### Mean nearest-neighbour distance, layer spacing and interlayer binding energy of sheets that contain antimony

This table contains calculated values of mean nearest-neighbour distance, layer spacing and interlayer binding energy for 10 sheets that contain antimony. All calculations were done in VASP using rev-vdW-DF2.

| crystal | form | mean nearest-neighbour distance (Å) | layer spacing (Å) | binding energy of the two layers (J/m²) |
|---|---|---|---|---|
| SnSb2Te4 | turned 180°, Te over Sb | 3.076 | 14.0714 | 0.34 |
| GeSb2Te4 | turned 180°, Te over Sb | 2.984 | 14.0670 | 0.35 |
| SnBiSbTe4 | parallel, Te over a deeper Te | 3.098 | 13.9618 | 0.35 |
| GeSb2Te3S | parallel, Te over Sb | 2.910 | 13.8723 | 0.31 |
| SnBiSbS4 | parallel, S over S | 2.783 | 13.6082 | 0.17 |
| GeSb2Se4 | turned 180°, Se over a deeper Se | 2.787 | 13.2632 | 0.34 |
| GeBiSbS4 | parallel, S over Ge | 2.678 | 13.0125 | 0.29 |
| GeSb2S4 | parallel, S over Sb | 2.657 | 12.9708 | 0.30 |
| BiSbSe3 | parallel, Se over a deeper Se | 2.879 | 9.5875 | 0.34 |
| BSb | parallel, Sb over Sb | 2.162 | 4.4763 | 0.18 |

The layer spacing ranges from 4.4763 Å for BSb to 14.0714 Å for SnSb2Te4. There is a tendency for the layer spacing to be larger in crystals whose mean nearest-neighbour distance is larger. The trend is broken by BiSbSe3 and SnBiSbS4. With 2.879 Å, BiSbSe3 has a larger mean nearest-neighbour distance than SnBiSbS4 with 2.783 Å, but the layer spacing of BiSbSe3 (9.5875 Å) is smaller than that of SnBiSbS4 (13.6082 Å).